In this example, GPAW 26.7.0 and PBE+D3(BJ) were used to calculate the maximum shift of a host atom and defect formation energy for 12 point defects in crystals that contain selenium, and the results are collected in the table below.

```
crystal    crystal structure                                                defect  max. shift of a host atom (Å)  defect formation energy (eV)
WMoSe4                 P-6m2           Se vacancy (next to 3 Mo), cell of 23 atoms                           0.05                          3.17
W4Se7S                  P3m1            Se vacancy (site 3 of 7), cell of 35 atoms                           0.09                          3.10
CuSe                  P4/nmm                          Se vacancy, cell of 31 atoms                           0.13                          1.67
Mo2TeSe3                P3m1  Mo vacancy (next to 3 Se and 3 Te), cell of 23 atoms                           0.13                          3.86
Zr2TeSeS2               P3m1                    S-on-Te antisite, cell of 24 atoms                           0.25                         -1.19
InSe                   P-6m2            Se vacancy (site 1 of 2), cell of 31 atoms                           0.28                          2.39
TaW3SeS7                P3m1             W vacancy (site 2 of 3), cell of 35 atoms                           0.31                          5.91
HfSeS                   P3m1            Se vacancy (site 1 of 4), cell of 35 atoms                           0.34                          3.52
Ga3InSe3S               P3m1                      H interstitial, cell of 33 atoms                           0.51                          1.46
NbSe2                  P-6m2            Se vacancy (site 3 of 4), cell of 35 atoms                           0.57                          2.84
GaInSe2                  R3m                          In vacancy, cell of 27 atoms                           0.64                          2.98
Ga3InSe4                P3m1            Ga vacancy (site 2 of 3), cell of 31 atoms                           1.16                          2.34
```

Within this table, knowing the maximum shift of a host atom of a crystal does not help to predict its defect formation energy in any clear way. If we average separately, the 3 crystals that contain tungsten reach a mean defect formation energy of 4.06 eV, and the rest reach 2.21 eV. The highest defect formation energy belongs to the W vacancy in TaW3SeS7, at 5.91 eV. At the other end sits the S-on-Te antisite in Zr2TeSeS2, whose defect formation energy of -1.19 eV is the lowest in the table.

Here every defect is neutral, and the energies assume that atoms are exchanged with the pure elements.